Table of band gaps for crystals of space group P3m1

The 12 crystals of space group P3m1 in the table are listed with their band gaps. These were obtained from calculations with PBEsol in the unnamed code. The mean atomic mass is not a calculated result. It follows from the formula.

| crystal | mean atomic mass (u) | band gap (eV) |
|---|---|---|
| Ti3Al | 42.65 | 0.00 |
| HfSeS | 96.51 | 0.46 |
| ZnS | 48.72 | 2.11 |
| WSb | 152.80 | 0.00 |
| BaAlGeH | 59.49 | 0.73 |
| WTeS | 114.50 | 0.02 |
| Si5Ge | 35.51 | 0.47 |
| ZrSeS | 67.42 | 0.37 |
| PbI2 | 153.67 | 2.17 |
| GaN | 41.87 | 1.87 |
| SnSe2 | 92.22 | 0.56 |
| CdI2 | 122.07 | 2.24 |

The mean atomic mass is almost equal for Ti3Al and GaN, at 42.65 u and 41.87 u. Their band gap differs clearly: 0.00 eV against 1.87 eV. In this table, the mean atomic mass and the band gap show no clear relation.